**Calculated formation energy and band gap for crystals of space group Fmm2 that contain sulfur**

Calculations with PBEsol in VASP 6.6.1 gave the formation energy and band gap listed here. The table holds 21 crystals of space group Fmm2 that contain sulfur. The mean atomic mass is not a calculated result. It follows from the formula.

\begin{tabular}{lrrr}
\hline
crystal & formation energy (eV/atom) & band gap (eV) & mean atomic mass (u) \\
\hline
MnIn2AgSe2S2 & -0.36 & 0.00 & 76.8 \\
Pb4TeSeS2 & -0.31 & 0.00 & 137.4 \\
Al4TeSeS2 & -0.43 & 0.00 & 47.3 \\
Na2HgSnTe2S2 & -0.49 & 0.00 & 85.6 \\
Ca2V2S3O3 & -2.01 & 0.00 & 32.6 \\
ZnCu2PbSe2S2 & -0.33 & 0.00 & 77.7 \\
Ga4TeSeS2 & -0.37 & 0.00 & 68.7 \\
Hg4TeSeS2 & 0.11 & 0.00 & 134.1 \\
Sn2Se3S & -0.24 & 0.00 & 84.4 \\
Pb2Se3S & -0.32 & 0.00 & 113.9 \\
ZnAu2GeSe2S2 & -0.19 & 0.00 & 94.3 \\
K2HgSnTe2S2 & -0.51 & 0.00 & 89.6 \\
ZnCu2SnSe2S2 & -0.42 & 0.00 & 66.7 \\
CoCu2SnS4 & -0.34 & 0.00 & 54.1 \\
TiZnCu2Se2S2 & -0.66 & 0.37 & 57.8 \\
Ca2Ti2S3O3 & -2.38 & 0.43 & 32.0 \\
Zn2Cd2TeSeS2 & -0.57 & 0.70 & 78.3 \\
Ca2Zr2S3O3 & -2.55 & 1.30 & 40.7 \\
Cs2Pt3Se2S2 & -0.73 & 1.35 & 119.2 \\
MgZn3Se2S2 & -0.87 & 1.78 & 55.3 \\
Na4Mg2SeS3 & -1.10 & 2.56 & 31.6 \\
\hline
\end{tabular}

Crystals with a higher formation energy mostly have a smaller band gap. The tendency does not hold for Zn2Cd2TeSeS2 and Ca2V2S3O3. The formation energy is -0.57 eV/atom for Zn2Cd2TeSeS2 and -2.01 eV/atom for Ca2V2S3O3. The band gap is 0.70 eV for Zn2Cd2TeSeS2 and 0.00 eV for Ca2V2S3O3, so larger for Zn2Cd2TeSeS2. The formation energy ranges from -2.55 eV/atom for Ca2Zr2S3O3 to 0.11 eV/atom for Hg4TeSeS2.